For 6 crystals that contain yttrium, we calculated effective electron mass and minimum direct gap with revTPSS as implemented in VASP 6.6.1, and the results are collected below. The crystal structures had been relaxed beforehand, using r2SCAN.

| crystal | structure | electron mass (mₑ) | minimum direct gap (eV) |
|---|---|---|---|
| YGa5N6 | P-3m1 | 0.267 | 0.899 |
| YSc2In2N5 | R-3m | 0.351 | 1.180 |
| Y2BeP2S | P-6m2 | 0.574 | 1.426 |
| YScIn2N4 | C2/m | 0.187 | 1.981 |
| Y3GeN3O2 | Fmm2 | 0.684 | 2.475 |
| YNbSiGeO8 | I-4m2 | 2.386 | 3.125 |

If you compare crystals two at a time, the one with the larger effective electron mass mostly also has the larger minimum direct gap. The tendency does not hold for YSc2In2N5 and YScIn2N4. The effective electron mass is 0.351 mₑ for YSc2In2N5 and 0.187 mₑ for YScIn2N4, while the minimum direct gap is 1.180 eV and 1.981 eV respectively, so the minimum direct gap of YSc2In2N5 is smaller.